## Minimum direct gaps of crystals that contain calcium

For 7 crystals that contain calcium, the table gives the minimum direct gaps that LDA calculations in FLEUR yield. A relaxation with HSE06 precedes these calculations and supplies the structures. The calculations do not produce the mean atomic mass. It follows from the formula.

```
crystal   structure  minimum direct gap (eV)  mean atomic mass (u)
SrCa2SbN     P4/mmm                    0.195                 60.71
SrCa2AsN     P4/mmm                    0.205                 51.34
SrCa2PN      P4/mmm                    0.289                 42.55
CaHfN2       P4/nmm                    1.658                 61.65
CaTiO3       I4/mcm                    2.260                 27.19
Ca2GeO4      I4/mmm                    3.756                 30.97
CaO       rock salt                    3.852                 28.04
```

Crystals with a higher mean atomic mass mostly have a smaller minimum direct gap. Compare CaHfN2 with SrCa2AsN: the mean atomic mass is 61.65 u for CaHfN2 and 51.34 u for SrCa2AsN, while the minimum direct gap is 1.658 eV and 0.205 eV. So the crystal with the higher mean atomic mass here has the larger minimum direct gap. Each step down the group lowers the minimum direct gap, as the series SrCa2PN 0.289 eV, SrCa2AsN 0.205 eV, SrCa2SbN 0.195 eV shows.